# Ionisation energy and band gap of films with (010) faces

We run LDA calculations in CP2K on 13 films with (010) faces and collect their ionisation energy and band gap in the table below. We take the crystal structures as relaxed beforehand with PBE, and compute everything here on top of them.

```
crystal            crystal structure                   film  ionisation energy (eV)  band gap (eV)
Si3Ge5C2(010)                     Cm                  7.3 Å                   4.841            0.3
GaInAs2(010)                      Cm                  6.3 Å                   5.061            0.4
Al2Ga4Sb4AsP(010)                  –  9 Å, P at the surface                   4.842            0.6
GaIn3Sb4(010)                     Cm                  9.3 Å                   4.740            0.6
Ga6As5P(010)                      Cm                 18.2 Å                   4.963            0.7
BiSbTe2S(010)                   C2/m                  8.4 Å                   5.123            0.8
MgCd3O4(010)                      Cm                  7.1 Å                   6.198            1.0
SnSiO4(010)                     Cmmm                 13.0 Å                   7.800            1.2
Cd5Te3Se2(010)                    Cm                  9.1 Å                   5.619            1.3
Na2Bi2TeS3(010)                   Cm                  8.3 Å                   4.987            1.5
Zn4TeSeS2(010)                    Cm                  8.1 Å                   5.797            1.9
ScAl3N4(010)                      Cm                  8.1 Å                   5.162            2.5
SiO2(010)                     Pna2_1                 14.2 Å                   8.403            4.3
```

When the ionisation energy goes up, the band gap mostly goes up with it. One exception shows up with SnSiO4(010) and ScAl3N4(010): SnSiO4(010) has the higher ionisation energy (7.800 eV against 5.162 eV), and still its band gap is smaller, 1.2 eV against 2.5 eV. With 5.061 eV for GaInAs2(010) and 5.162 eV for ScAl3N4(010), the ionisation energy barely differs, yet we get 0.4 eV and 2.5 eV for the band gap.